# Calculated substitution energy, density of states near the Fermi level and change in volume per atom across silicon-doped crystals

Below are calculated substitution energy, density of states near the Fermi level and change in volume per atom for 13 silicon-doped crystals. The calculations used PBEsol and ran in the unnamed code.

| crystal | crystal structure | defect | substitution energy (eV) | DOS within 0.4 eV of the Fermi level (states/eV per atom) | change in volume (%) |
|---|---|---|---|---|---|
| RuO2 | P4_2/mnm | Si-doped, cell of 24 atoms | 4.78 | 0.7 | 5.0 |
| NbAlRu2 | Heusler | Si-doped, cell of 32 atoms | 0.19 | 0.2 | -0.5 |
| Nb2GaC | P6_3/mmc | Si-doped, cell of 32 atoms | -0.06 | 0.4 | -0.5 |
| Ga2SbAs | R3m | Si-doped, cell of 28 atoms | 0.88 | 0.1 | -0.7 |
| TaCr3CN3 | P3m1 | Si-doped, cell of 32 atoms | 2.52 | 0.5 | 3.3 |
| TiAl | P4/mmm | Si-doped, cell of 32 atoms | -0.57 | 0.8 | -0.8 |
| AlAs | NiAs type | Si-doped, cell of 36 atoms | 0.91 | 0.2 | -0.2 |
| InMo6As | Pm-3 | Si-doped, cell of 32 atoms | -2.08 | 0.5 | -1.5 |
| Zr2CN | R-3m | Si-doped, cell of 32 atoms | 3.13 | 0.3 | 2.9 |
| Al3Cu2 | P-3m1 | Si-doped, cell of 30 atoms | 0.77 | 0.3 | -0.1 |
| Zr5Ge3 | P6_3/mcm | Si-doped, cell of 32 atoms | -0.03 | 0.5 | -0.2 |
| Ge9Sn | R3m | Si-doped, cell of 30 atoms | 0.09 | 0.1 | -0.5 |
| AlGa4P2N3 | R3m | Si-doped, cell of 30 atoms | 2.92 | 0.1 | 4.1 |

Sort the crystals by change in volume per atom, and the substitution energy mostly climbs along with it. The tendency does not hold for Si-doped Zr5Ge3 and Si-doped Ga2SbAs. With -0.2 % against -0.7 %, Si-doped Zr5Ge3 has the larger change in volume per atom, but with -0.03 eV against 0.88 eV, its substitution energy is lower. The defects are neutral. Their energies are for atoms exchanged with the pure elements.